**Crystals that contain lead: band gaps**

Using VASP and LAK, the band gaps were calculated for 14 crystals that contain lead, as listed in the table below. The structures used here come from an earlier relaxation with r2SCAN+rVV10. The mean atomic mass in the table is not a calculated result. It follows directly from the formula.

```
crystal     structure  mean atomic mass (u)  band gap (eV)
SiSnPbC           R3m                    92            0.0
PbSb2Te4         R-3m                   137            0.5
GePb5O8           P-1                    88            2.7
HfSnPbC           R3m                   129            0.0
TaSnPbC           R3m                   130            0.0
ZnPbO2           P4mm                    76            0.9
CdPbSeS           R3m                   108            1.3
SiPbC2           Pmm2                    65            0.0
PbBr2            Cmce                   122            3.0
ScPbPBr2        P-6m2                    89            1.4
Si4Ge2PbC3       Imm2                    50            0.0
SiPb5O8           P-1                    85            2.6
SnPb5O8           P-1                    92            2.9
ScPbSbBr2       P-6m2                   107            0.7
```

In the series SiPb5O8 2.6 eV, GePb5O8 2.7 eV, SnPb5O8 2.9 eV, only one element changes, moving down its group, and the band gap goes up at every step. The band gap does not follow the mean atomic mass in any clear way here. On average, the band gap comes to 0.0 eV for the 5 crystals that contain carbon and to 1.8 eV for the remaining ones. Calculations of this kind do not show whether all of these crystals can actually be made, and some of them exist only on paper.